**Table of calculated density and volume per atom: crystals of space group P-6m2**

The values in this table come from PET-MAD-S 1.6 calculations in UPET and cover the density and volume per atom of 9 crystals of space group P-6m2. The mean atomic mass column derives from the formula of each crystal, not from the calculations.

| crystal | density (g/cm³) | mean atomic mass (u) | volume per atom (Å³) |
|---|---|---|---|
| Al2CuAg | 6.245 | 56 | 14.981 |
| HfTaC2 | 12.824 | 96 | 12.413 |
| IrRu5 | 14.136 | 116 | 13.657 |
| BaSrO2 | 5.698 | 64 | 18.721 |
| MgHfHg6 | 13.527 | 176 | 21.579 |
| Cu3SeO2 | 6.137 | 50 | 13.601 |
| AlTl3 | 9.723 | 160 | 27.330 |
| BaLu2Ta | 9.813 | 167 | 28.267 |
| Ag3Pd | 10.675 | 108 | 16.723 |

Where the mean atomic mass is higher, the volume per atom is mostly larger too. IrRu5 departs from this tendency: its mean atomic mass is higher than that of BaSrO2 (116 u against 64 u), yet its volume per atom is smaller (13.657 Å³ against 18.721 Å³). BaLu2Ta has the largest volume per atom in the table, at 28.267 Å³, and HfTaC2 the smallest, at 12.413 Å³.